## Density, formation energy and volume per atom of crystals that contain zirconium

This table gives calculated values of density, formation energy and volume per atom for 12 crystals that contain zirconium. The calculations were done with PW91 in SIESTA 5.4.2.

| crystal | density (g/cm³) | formation energy (eV/atom) | volume per atom (Å³) |
|---|---|---|---|
| ZrHf2CN2 (Imm2) | 11.1 | -1.7238 | 12.2 |
| ZrRuN2 (R-3m) | 8.5 | -1.0089 | 10.8 |
| ZrRuN2 (P-6m2) | 8.1 | -0.4340 | 11.3 |
| Zr2TiN3 (P2/m) | 6.6 | -1.9624 | 11.5 |
| Zr2V (P-6m2) | 6.5 | 0.2504 | 20.0 |
| Ba2ZrSnO6 (P4/mmm) | 6.4 | -2.9439 | 15.0 |
| Ba2ZrTiO6 (Fm-3m) | 6.1 | -3.4650 | 14.0 |
| Sr2ZrNbO6 (P4/mmm) | 5.4 | -3.1781 | 14.0 |
| Sr2ZrTiO6 (P4/mbm) | 5.2 | -3.4035 | 13.2 |
| ZrTiSi2 (Pmn2_1) | 4.9 | -0.8312 | 16.5 |
| Zr3Si5Ge8 (Pmm2) | 4.2 | 0.2083 | 24.3 |
| Li4Zr3Ti (I4mm) | 3.5 | 0.0991 | 20.8 |

The volume per atom ranges from 10.8 Å³ for ZrRuN2 (R-3m) up to 24.3 Å³ for Zr3Si5Ge8. As a rule, crystals with a higher density have a smaller volume per atom, though there are exceptions. Compared with Sr2ZrTiO6, Zr2V has the higher density (6.5 g/cm³ against 5.2 g/cm³), yet its volume per atom of 20.0 Å³ is larger than the 13.2 Å³ of Sr2ZrTiO6. Why is Zr2V denser than Sr2ZrTiO6 when its volume per atom is larger? Its mean atomic mass is 77.8 u, against 41.0 u for Sr2ZrTiO6. Density is the mean atomic mass divided by the volume per atom, so the heavier atoms more than make up for the extra volume. We see this again for ZrHf2CN2 and ZrRuN2 (P-6m2). Here ZrHf2CN2 has the higher density, 11.1 g/cm³ compared with 8.1 g/cm³ for ZrRuN2 (P-6m2). Even so, its volume per atom is larger, at 12.2 Å³ as opposed to 11.3 Å³. ZrHf2CN2 has more room per atom than ZrRuN2 (P-6m2), yet it is the denser of the two. Its atoms are heavier on average, at 81.4 u compared with 55.1 u, and since density is mean atomic mass divided by volume per atom, that is enough to account for it. If we pick out the 4 crystals that contain nitrogen, their average volume per atom is 11.4 Å³. For the others, it is 17.2 Å³. Measured volumes are usually slightly smaller than those from PW91, so its densities tend to be slightly too low.